# Calculated volume per atom and density for crystals that contain nitrogen

For 14 crystals that contain nitrogen, volume per atom and density were calculated with PBE in VASP. The table sums up what came out. The average atomic mass needs no calculation of this kind, since the formula fixes it.

| crystal | structure | volume per atom (Å³) | mean atomic mass (u) | density (g/cm³) |
|---|---|---|---|---|
| Mg4Ti3N4 | P-43m | 13.2 | 26.99 | 3.4 |
| CsB3N3 | P-62m | 17.0 | 29.62 | 2.9 |
| LiZrN | P1 | 19.0 | 37.39 | 3.3 |
| Li3Ge4N | P3m1 | 16.6 | 40.67 | 4.1 |
| ScGa3N2 | P4mm | 14.6 | 47.02 | 5.4 |
| Ga3InN4 | P-4m2 | 12.7 | 47.50 | 6.2 |
| ZrNb2N4 | C2/m | 12.4 | 47.58 | 6.4 |
| Nb3BN2 | P6/mmm | 13.2 | 52.92 | 6.7 |
| AlIn5N6 | P-3m1 | 12.3 | 57.09 | 7.7 |
| RhN | Imm2 | 12.2 | 58.46 | 8.0 |
| AlIn3N2 | P-3m1 | 17.4 | 66.58 | 6.3 |
| Ti2Ta3N5 | P-6m2 | 10.5 | 70.86 | 11.2 |
| Lu2ScN3 | P-6m2 | 15.8 | 72.82 | 7.7 |
| GdN | Fmm2 | 15.5 | 85.63 | 9.2 |

In most cases a higher density goes along with a higher mean atomic mass. Compare Nb3BN2 with AlIn3N2: Nb3BN2 has the higher density, 6.7 g/cm³ against 6.3 g/cm³, and still its mean atomic mass is lower, 52.92 u against 66.58 u. AlIn3N2 has the heavier atoms, yet it is the less dense of the two. The reason is that its atoms take up more room, 17.4 Å³ per atom against 13.2 Å³ for Nb3BN2. The density is highest for Ti2Ta3N5, at 11.2 g/cm³, and lowest for CsB3N3, at 2.9 g/cm³.